Comparison of point defects in crystals that contain arsenic by distance to the site's neighbours, maximum gap near the Fermi level and change in volume per atom

We calculate distance to the site's neighbours, maximum gap near the Fermi level and change in volume per atom for 7 point defects in crystals that contain arsenic with r2SCAN, using VASP 6.6.1, and list them below.

```
crystal    crystal structure                      defect  mean distance to neighbours (Å)  max. gap near the Fermi level (eV)  change in volume (%)
Al6SbAs4P               C222                    6.25% Te                           2.6955                                 1.5                  0.82
Ga2AsP                 P-4m2                       5% Hg                           2.5446                                 1.4                  0.81
Al2AsP                   R3m                    14.3% Sn                           2.5922                                 1.2                  2.05
GaInAsP           I2_12_12_1                      25% Cd                           2.5894                                 0.9                 −0.33
Al3Sb2As                P3m1  Te-doped, cell of 36 atoms                           2.7368                                 0.7                  0.60
ZnGeAs2                I-42d                      25% Cu                           2.3581                                 0.5                 −1.55
ZnSnAs2                I-42d                     6.25% S                           2.5484                                 0.2                  0.30
```

Crystals with a larger maximum gap near the Fermi level tend to have a larger change in volume per atom as well. Compare Al6SbAs4P with 6.25% Te with Al2AsP with 14.3% Sn: the maximum gap near the Fermi level of Al6SbAs4P with 6.25% Te is larger at 1.5 eV (against 1.2 eV), but its change in volume per atom of 0.82 % is smaller than the 2.05 % of Al2AsP with 14.3% Sn. The mean maximum gap near the Fermi level is 1.2 eV for the 4 crystals that contain phosphorus and 0.5 eV for all others. At the top in maximum gap near the Fermi level stands Al6SbAs4P with 6.25% Te with 1.5 eV, at the bottom ZnSnAs2 with 6.25% S with 0.2 eV.